**Maximum atomic spin moment, degree of spin polarisation near the Fermi level and density of states near the Fermi level for crystals that contain vanadium**

Below are the maximum atomic spin moment, degree of spin polarisation near the Fermi level and density of states near the Fermi level of 8 crystals that contain vanadium, each obtained from a PBE+rVV10L calculation in VASP. All structures had been relaxed with PBE+D3(BJ) prior to the calculations.

| crystal | structure | max. spin moment of an atom (μB) | degree of spin polarisation (%) | DOS within 0.2 eV of the Fermi level (states/eV per atom) |
|---|---|---|---|---|
| VPt2Se6 | C2/m | 1.46 | 66 | 0.5 |
| VSnSeS3 | P3m1 | 1.14 | 87 | 0.3 |
| VPtS4 | P2/m | 1.14 | 74 | 0.4 |
| VSbAs2I2 | P-6m2 | 0.99 | 34 | 0.6 |
| TaVSe4 | P-6m2 | 0.85 | 24 | 0.6 |
| V2TeS3 | P3m1 | 0.78 | 47 | 0.6 |
| VTe2 | CdI2 type | 0.73 | 2 | 0.7 |
| VMoSe2S2 | P-6m2 | 0.65 | 44 | 0.4 |

A higher degree of spin polarisation near the Fermi level mostly goes with a lower density of states near the Fermi level in this table. Compare VPt2Se6 and VMoSe2S2: degree of spin polarisation near the Fermi level 66 % against 44 %, density of states near the Fermi level 0.5 states/eV per atom against 0.4 states/eV per atom. Despite the higher degree of spin polarisation near the Fermi level, VPt2Se6 has the higher density of states near the Fermi level. The highest degree of spin polarisation near the Fermi level belongs to VSnSeS3, at 87 %. The lowest degree of spin polarisation near the Fermi level belongs to VTe2, at 2 %. Of the listed crystals, 4 contain sulfur. Their mean degree of spin polarisation near the Fermi level is 63 %, against 32 % for the remainder. These calculations do not show whether all of these crystals can be made. Some exist only on paper.